What follows is a table of 17 point defects in crystals that contain phosphorus together with their maximum shift of a host atom, maximum gap near the Fermi level and outward shift of the neighbours. The values are not measured but calculated, using PBE as implemented in VASP.

| crystal | crystal structure | defect | max. shift of a host atom (Å) | max. gap near the Fermi level (eV) | mean outward shift of neighbours (Å) |
|---|---|---|---|---|---|
| Ga3PO7 | R3m | O vacancy (2-fold site), cell of 32 atoms | 0.5 | 2.81 | -0.232 |
| AlGa3P4 | Pmm2 | Al-on-Ga antisite (site 2 of 2), cell of 32 atoms | 0.0 | 1.63 | -0.005 |
| AlGaIn2P4 | Pmm2 | In-on-Ga antisite, cell of 32 atoms | 0.1 | 1.21 | 0.143 |
| GaAlP2 | P3m1 | P vacancy (next to 3 Al and 1 Ga), cell of 35 atoms | 0.2 | 0.94 | -0.166 |
| BaCd2P2 | P-3m1 | P vacancy, cell of 29 atoms | 0.3 | 0.82 | -0.132 |
| AlIn5P6 | Pm | Al-on-In antisite (site 1 of 5), cell of 24 atoms | 0.2 | 0.81 | -0.132 |
| BP | wurtzite | P-on-B antisite, cell of 36 atoms | 0.2 | 0.78 | 0.207 |
| Ga3InP4 | R3m | Ga vacancy (site 3 of 3), cell of 31 atoms | 0.1 | 0.76 | -0.056 |
| Al5As4P | R3m | As vacancy (site 1 of 4), cell of 29 atoms | 0.4 | 0.68 | -0.274 |
| Al3GaP4 | P-43m | P-on-Ga antisite, cell of 32 atoms | 0.0 | 0.66 | 0.031 |
| GaIn3P4 | P-4m2 | Ga vacancy, +1.6% biaxial strain in the (001) plane, cell of 31 atoms | 0.1 | 0.53 | -0.027 |
| Al4InAs2P3 | Cm | P vacancy (site 2 of 3), cell of 29 atoms | 0.5 | 0.51 | -0.146 |
| GaP | R-3m | P vacancy, cell of 27 atoms | 0.4 | 0.46 | -0.190 |
| Al8As5P3 | Cm | As vacancy (site 1 of 5), cell of 31 atoms | 0.5 | 0.36 | -0.196 |
| In2AsP | R3m | As-on-In antisite (next to 1 As and 3 P), cell of 28 atoms | 0.1 | 0.27 | -0.027 |
| GaInAsP | R3m | P-on-Ga antisite, cell of 28 atoms | 0.1 | 0.25 | 0.028 |
| Al2GaP3 | P3m1 | Ga-on-P antisite (next to 1 Al and 3 Ga), cell of 24 atoms | 0.2 | 0.25 | 0.101 |

If one sets the outward shift of the neighbours against the maximum gap near the Fermi level, no consistent pattern emerges for these crystals. A mean maximum gap near the Fermi level of 0.41 eV is found for the 5 crystals that contain arsenic, and of 0.97 eV for the rest.